We calculate the distance to the site's neighbours and change in volume per atom of 16 point defects in crystals that contain magnesium with PBEsol, using VASP, and collect the results in the table below.

\begin{tabular}{lrrrr}
\hline
crystal & crystal structure & defect & mean distance to neighbours (Å) & change in volume (\%) \\
\hline
Mg2Cd2HgTe5 & R3m & 25\% Sb & 3.07 & 0.035 \\
MgHgSe2 & P6\_3mc & Br-doped, cell of 32 atoms & 2.94 & 2.279 \\
MgZn2CdO4 & R3m & 6.25\% P & 2.36 & 2.690 \\
Mg2ZnCdTe4 & P3m1 & V-doped, cell of 32 atoms & 2.70 & 0.321 \\
MgTiAu2Ge2 & R3m & Sb-doped, cell of 24 atoms & 2.96 & 2.001 \\
MgZnO2 & R-3m & Li-doped, cell of 32 atoms & 2.15 & -1.139 \\
Mg2Ag5 & Immm & 10\% Au & 2.90 & -0.840 \\
Mg4PbAs2P2 & P4/mmm & Ge-doped, cell of 36 atoms & 3.18 & 0.065 \\
MgSnN2 & R3m & O-doped, cell of 28 atoms & 2.09 & 0.550 \\
MgPb2 & P-6m2 & Sb-doped, cell of 24 atoms & 3.31 & -0.498 \\
Mg2Zn2SeS3 & Cm & 12.5\% Ga, +1.6\% biaxial strain in the (10-10) plane & 2.47 & 0.990 \\
Mg7ZnO8 & Cmmm & 7.14\% Au & 2.28 & 3.370 \\
Mg3SbAs & Pmm2 & 25\% Ge & 2.70 & -2.801 \\
MgZnSe2 & R3m & 12.5\% P & 2.44 & -0.965 \\
MgCuSb & half-Heusler & Zn-doped, cell of 24 atoms & 2.75 & 1.925 \\
Mg3Al2O6 & R3m & 5.56\% N & 1.97 & 0.815 \\
\hline
\end{tabular}

The change in volume per atom and the distance to the site's neighbours show no clear relation in this table.